## Table of maximum zone-centre phonon frequency without LO shift, longitudinal speed of sound, Poisson's ratio and Debye temperature for crystals that contain nitrogen

For 18 crystals that contain nitrogen we calculated the maximum zone-centre phonon frequency without LO shift, longitudinal speed of sound, Poisson's ratio and Debye temperature with PBEsol, using SIESTA 5.4.2, and the results are collected in the following table.

```
crystal	max. phonon at Γ, no LO shift (cm⁻¹)	longitudinal speed of sound (km/s)	Poisson's ratio	elastic Debye temperature (K)
YGaN2 (P-4m2)	595.2	5.71	0.3926	330.43
YGaN2 (P3m1)	621.2	5.83	0.3668	365.33
NbVCN (P-6m2)	746.7	8.09	0.3293	603.23
ZrMoN2 (P4/mmm)	510.8	7.57	0.3201	585.00
Hf2SN2 (P6_3/mmc)	630.6	5.38	0.3136	388.61
MgSnN2 (P3m1)	646.4	6.12	0.2974	448.74
ZnWN2 (P6_3/mmc)	737.9	6.61	0.2874	560.25
HfNbN2 (P-6m2)	652.2	6.90	0.2571	588.34
GaBN2 (P3m1)	1060.5	9.17	0.2556	846.89
HfTiN2 (P4/mmm)	585.1	7.30	0.2398	643.06
ScInN2 (P4/mmm)	514.8	7.36	0.2382	620.24
TiNb2MoN4 (P3m1)	613.7	8.88	0.2365	794.02
Li4IN (R-3m)	658.2	4.86	0.2348	377.59
Li4BrN (R-3m)	637.3	5.75	0.2136	475.94
Sc5InN6 (P4/mmm)	630.1	8.89	0.2061	788.46
TaNbN2 (Imm2)	598.9	7.71	0.2037	701.70
YScN2 (P4/mmm)	530.0	8.37	0.1934	722.83
AlN (rock salt)	477.8	11.86	0.1496	1227.16
```

Crystals with a higher longitudinal speed of sound mostly have a higher Debye temperature as well. Not every pair fits. YGaN2 (P-4m2) has a longitudinal speed of sound of 5.71 km/s and Li4IN one of 4.86 km/s, so the longitudinal speed of sound of YGaN2 (P-4m2) is higher, but the Debye temperature of YGaN2 (P-4m2) is lower: 330.43 K, compared with 377.59 K for Li4IN. YGaN2 (P3m1) and Hf2SN2 are another exception: YGaN2 (P3m1) has the higher longitudinal speed of sound (5.83 km/s against 5.38 km/s), yet its Debye temperature is lower, at 365.33 K compared with 388.61 K. The highest Debye temperature belongs to AlN (1227.16 K). The lowest Debye temperature belongs to YGaN2 (P-4m2) (330.43 K).